Calculations with RPBE in GPAW 26.7.0 give the band gap, electron affinity and ionisation energy of 7 films that contain silicon, collected in the table below. Structural relaxation was done beforehand, with PBEsol.

| crystal | crystal structure | film | band gap (eV) | electron affinity (eV) | ionisation energy (eV) |
|---|---|---|---|---|---|
| NaAlSi(100) | P4/nmm | 4.1 Å | 0.4 | 2.7 | 3.132 |
| Mg2Si(110) | antifluorite | 4.5 Å | 0.6 | 3.1 | 3.676 |
| Si3Sn(010) | Fmm2 | 19.2 Å, H-capped | 0.5 | 3.6 | 4.176 |
| Si5Ge2C3(100) | C2 | 11.4 Å | 0.3 | 4.0 | 4.351 |
| Si2Sn(100) | I4_1/amd | 6.1 Å, H-capped | 1.0 | 3.4 | 4.373 |
| SiC(10-10) | wurtzite | 8.0 Å, H-capped | 3.0 | 1.9 | 4.929 |
| SiO2(0001) | P3_221 | 9.1 Å | 3.9 | 4.1 | 8.018 |

By and large, the larger the band gap, the higher the ionisation energy. The tendency has exceptions, among them Mg2Si(110) and Si5Ge2C3(100). Although the band gap of Mg2Si(110) is larger, at 0.6 eV against 0.3 eV, its ionisation energy is lower: 3.676 eV against 4.351 eV. Looking at band gap alone, SiO2(0001) leads with 3.9 eV, and Si5Ge2C3(100) trails with 0.3 eV.